Calculated density and mean nearest-neighbour distance of crystals that contain selenium

Calculations with PET-OMat-S in UPET 0.3.1 provided the density and mean nearest-neighbour distance of 12 crystals that contain selenium, which are listed in the table below. The mean atomic mass requires no calculation, since it is determined by the formula alone.

\begin{tabular}{lrrrr}
\hline
crystal & structure & density (g/cm³) & mean atomic mass (u) & mean nearest-neighbour distance (Å) \\
\hline
ZnAg2SiSe4 & I-4 & 5.210 & 78.14 & 2.4307 \\
ZnCu2GeSe4 & I-4 & 5.349 & 72.62 & 2.4316 \\
GaInCdSe4 & I-4 & 5.106 & 87.55 & 2.5189 \\
Mg7HgTe2Se6 & Amm2 & 3.912 & 68.73 & 2.6319 \\
Li2NbBiSe6 & P4/m & 4.944 & 78.96 & 2.6859 \\
CdSe & P6\_222 & 5.991 & 95.69 & 2.7145 \\
Ag4TeSe & Pc & 7.903 & 106.34 & 2.7695 \\
Mg2Pb3Se5 & I4/mmm & 6.580 & 106.51 & 2.8011 \\
Cd3HgSe4 & R-3m & 7.398 & 106.71 & 2.8718 \\
Rb2SeBr6 & I4/mmm & 3.749 & 81.04 & 2.8814 \\
Cs2Se3 & Cmc2\_1 & 4.079 & 100.55 & 2.8881 \\
Sn2PbTe2Se & P2\_1/m & 6.748 & 129.80 & 3.1024 \\
\hline
\end{tabular}

The table shows a tendency for the mean atomic mass to be higher in crystals whose density is higher. The trend does not hold for ZnCu2GeSe4 and Cs2Se3. Although the density of ZnCu2GeSe4 is higher, at 5.349 g/cm³ compared with 4.079 g/cm³, its mean atomic mass is lower: 72.62 u against 100.55 u.

The smaller density of Cs2Se3 relative to ZnCu2GeSe4 comes from the volume per atom alone: 40.93 Å³ for Cs2Se3 and 22.54 Å³ for ZnCu2GeSe4. This outweighs the heavier atoms of Cs2Se3. The density ranges from 3.749 g/cm³ for Rb2SeBr6 to 7.903 g/cm³ for Ag4TeSe.